This table collects calculated values of maximum atomic spin moment and maximum gap near the Fermi level for 19 point defects in crystals that contain oxygen. The calculations used HSE03 as implemented in the unnamed code. A separate relaxation with r2SCAN supplied the crystal structures.

\begin{tabular}{lrrrr}
\hline
crystal & crystal structure & defect & max. spin moment of an atom (μB) & max. gap near the Fermi level (eV) \\
\hline
BiSb3Br4O4 & – & Sn-doped, sheet, cell of 24 atoms & 0.173 & 0.9 \\
MgZn3Cd2O6 & Cm & Cd vacancy (site 2 of 2), cell of 35 atoms & 0.478 & 1.4 \\
MoPbO4 & I4\_1/a & O vacancy, cell of 23 atoms & 0.744 & 1.4 \\
LiCr3O8 & Pnnm & Be-doped, cell of 48 atoms & 2.380 & 1.4 \\
Na2LiRh3O6 & C2/m & Rh-on-Na antisite, cell of 36 atoms & 1.453 & 1.8 \\
LuAsO4 & I4\_1/amd & As vacancy, cell of 47 atoms & 0.315 & 2.2 \\
Ba2LaNbO6 & C2/m & La vacancy, cell of 39 atoms & 0.617 & 2.3 \\
SrTiO3 & cubic perovskite & O interstitial, cell of 41 atoms & 1.246 & 2.5 \\
Ba2LaTaO6 & R-3 & Ta interstitial, cell of 31 atoms & 0.178 & 2.5 \\
CsBe2BO3F2 & R32 & P-doped, cell of 36 atoms & 0.204 & 2.6 \\
Zr3Hf3N4O6 & Cm & 11.1\% V & 0.838 & 2.6 \\
GeSnO4 & Cmmm & V-doped, cell of 24 atoms & 0.807 & 3.0 \\
Mg3AlGaO6 & R3m & Ga vacancy, cell of 43 atoms & 0.672 & 3.0 \\
ScAlIn2O6 & P-6m2 & N-doped, cell of 30 atoms & 0.648 & 3.1 \\
Sc2AlGaO6 & Cm & Cl-doped, cell of 40 atoms & 0.209 & 3.3 \\
HfO2 & Pca2\_1 & Hf vacancy, cell of 23 atoms & 0.861 & 3.3 \\
Zr2HfTiO8 & C222 & Sb-doped, cell of 36 atoms & 0.189 & 3.5 \\
GaBO3 & R-3c & Ge-doped, cell of 40 atoms & 0.132 & 3.6 \\
Mg2Al3GaO8 & R-3m & Al vacancy, cell of 27 atoms & 0.469 & 3.8 \\
\hline
\end{tabular}

The maximum gap near the Fermi level ranges from 0.9 eV for Sn-doped BiSb3Br4O4 to 3.8 eV for the Al vacancy in Mg2Al3GaO8. The maximum gap near the Fermi level does not follow the maximum atomic spin moment in any evident way. The Cd vacancy in MgZn3Cd2O6 and the Al vacancy in Mg2Al3GaO8 match closely in maximum atomic spin moment, at 0.478 μB and 0.469 μB respectively. Their maximum gaps near the Fermi level, 1.4 eV and 3.8 eV, do not.